Summary of mean nearest-neighbour distance and Young's modulus for crystals of three elements

Calculations with LDA, carried out in SIESTA 5.4.2, provide the mean nearest-neighbour distance and Young's modulus of the 18 crystals of three elements listed below.

```
crystal          structure  mean nearest-neighbour distance (Å)  Young's modulus (GPa)
TiVN2                P-3m1                               2.0666                    504
Sc3InN4              Pm-3m                               2.2465                    365
YInN2               P4/mmm                               2.3746                    276
HfTaC2               P-4m2                               2.0797                    188
MgAgF3    cubic perovskite                               2.0766                    131
KZnF3     cubic perovskite                               2.1559                    121
Nb3ReS8                R3m                               2.4046                    108
Li2AuPd            Heusler                               2.5424                     99
NbInS4                R-3m                               2.5352                     97
AlInAs2              P-4m2                               2.5023                     88
PtSnS4                P2/m                               2.4176                     87
Pb8Se7S               Pmmm                               3.0117                     85
Mg3AsP                Pmm2                               2.6048                     74
Ga3InSe4              P3m1                               2.4949                     54
LiScS2               P-6m2                               2.4790                     46
Cd2TeSe                R3m                               2.6558                     40
RbLiSe              P4/nmm                               2.8557                     36
Na2LiSb             P6_3mc                               2.8744                     28
```

The Young's modulus ranges from 28 GPa for Na2LiSb to 504 GPa for TiVN2. As a rule, though not without exceptions, the crystals with the larger mean nearest-neighbour distance are those with the lower Young's modulus. This does not hold for Li2AuPd and LiScS2. The mean nearest-neighbour distance is 2.5424 Å for Li2AuPd and 2.4790 Å for LiScS2, whereas the Young's modulus is 99 GPa for Li2AuPd and 46 GPa for LiScS2, so that the Young's modulus of Li2AuPd is higher.